# Crystals of space group Cmm2: calculated longitudinal speed of sound and Young's modulus

Calculations with SevenNet at the SevenNet-0 level supply the longitudinal speed of sound and Young's modulus of the 20 crystals of space group Cmm2 assembled in the table. The column of mean atomic masses derives from the formulas and not from the calculations.

```
crystal      mean atomic mass (u)  longitudinal speed of sound (km/s)  Young's modulus (GPa)
TiTaW2                        149                               4.040                   85.4
ZnCd3Te2Se2                   102                               3.245                   33.6
Zr3Hf2NbZn6                    93                               3.262                   35.8
Ga3InSb2As2                    90                               3.549                   45.2
Zr3HfNb2Zn6                    86                               3.395                   34.0
HfTi2Pb3O9                     69                               3.875                   99.3
Co13Rh3                        67                               5.456                  164.1
Mg3CdTe2S2                     63                               4.028                   36.9
TaVIr2O8                       62                               5.687                  161.9
Hf2TaVO8                       60                               5.580                  132.0
CuSn2O3                        58                               2.811                   29.0
Be3CdTe2S2                     57                               4.329                   57.0
Si5GeSn2                       56                               4.985                   69.9
TiIr2RuO8                      55                               6.220                  179.2
Si5Sn2C                        49                               5.507                   81.2
TaVRu2O8                       47                               6.439                  167.5
ZrGeSn2O8                      44                               7.038                  230.0
ZrTi2TaO8                      41                               7.202                  210.5
HfTi2NbO8                      41                               7.214                  212.6
SiGeSn2O8                      39                               7.416                  267.1
```

In most of these crystals a higher longitudinal speed of sound is matched by a higher Young's modulus, although this holds as a tendency rather than a rule. A counterexample is provided by Be3CdTe2S2, whose longitudinal speed of sound is higher than that of HfTi2Pb3O9 (4.329 km/s against 3.875 km/s) while its Young's modulus is lower (57.0 GPa against 99.3 GPa).

A similar exception appears for Hf2TaVO8 and Co13Rh3. Here Hf2TaVO8 shows the higher longitudinal speed of sound (5.580 km/s versus 5.456 km/s), and yet the Young's modulus of Hf2TaVO8, 132.0 GPa, is lower than the 164.1 GPa obtained for Co13Rh3. A mean Young's modulus of 168.9 GPa is found for the 10 crystals that contain oxygen, whereas the others reach an average of 64.3 GPa.